The table below lists net spin moment per atom and density of states near the Fermi level for 12 crystals of space group I4/mmm, calculated with PBE in SIESTA. Unlike the other columns, the mean atomic mass is taken from the formula rather than calculated.

| crystal | net moment per atom (μB) | DOS within 0.2 eV of the Fermi level (states/eV per atom) | mean atomic mass (u) |
|---|---|---|---|
| Co2Rh2Ru | 0.8 | 1.209 | 85 |
| BaCrSb2 | 0.0 | 0.747 | 108 |
| Fe2Ni | 1.9 | 0.789 | 57 |
| SrCo2P2 | 0.2 | 0.654 | 53 |
| CaCo2P2 | 0.2 | 0.533 | 44 |
| CrHg2O4 | 0.2 | 0.296 | 74 |
| Ni2Au | 0.4 | 1.332 | 105 |
| FeCo2 | 1.9 | 0.757 | 58 |
| LaCo2P2 | 0.2 | 0.703 | 64 |
| Ca2RuO4 | 0.0 | 0.476 | 35 |
| SrCo2As2 | 0.2 | 0.658 | 71 |
| Ni2Pt | 0.6 | 1.600 | 104 |

Ni2Pt has the highest density of states near the Fermi level here, at 1.600 states/eV per atom, and CrHg2O4 the lowest, at 0.296 states/eV per atom. On the whole, the density of states near the Fermi level rises with the net spin moment per atom: where the net spin moment per atom is larger, the density of states near the Fermi level is mostly higher too. The tendency does not hold for CaCo2P2 and BaCrSb2. Although CaCo2P2 has the larger net spin moment per atom, 0.2 μB compared with 0.0 μB, its density of states near the Fermi level of 0.533 states/eV per atom is lower than the 0.747 states/eV per atom of BaCrSb2. FeCo2 likewise does not follow the pattern when set beside Ni2Au. With 1.9 μB against 0.4 μB, its net spin moment per atom is larger, while its density of states near the Fermi level is lower: 0.757 states/eV per atom for FeCo2 and 1.332 states/eV per atom for Ni2Au. The 3 crystals that contain nickel have a mean density of states near the Fermi level of 1.240 states/eV per atom, the others one of 0.670 states/eV per atom.